The rows hold 9 crystals of space group C2. Their formation energy and band gap are calculated values, obtained with PBEsol in VASP.

```
crystal	formation energy (eV/atom)	band gap (eV)
Si3PbO8	-2.2901	1.978
Sc4N3F3	-2.5500	1.851
Al3InCd2Se8	-0.7100	1.647
CaMgZn2Sn2Se8	-0.7024	1.304
Sc3Al2InN6	-1.3754	1.236
Al3Ga2Sb5	-0.1123	0.838
Ge7Pb5	0.1976	0.000
Cd2Sn2BiSb3	0.0320	0.000
In3AgAu	-0.0581	0.000
```

Sort the rows by band gap, and the formation energy mostly falls. One exception is Si3PbO8. Its band gap is larger than that of Sc4N3F3, 1.978 eV against 1.851 eV. Yet its formation energy is higher, −2.2901 eV/atom against −2.5500 eV/atom. With PBEsol, expect band gaps that are usually too small compared with measurement.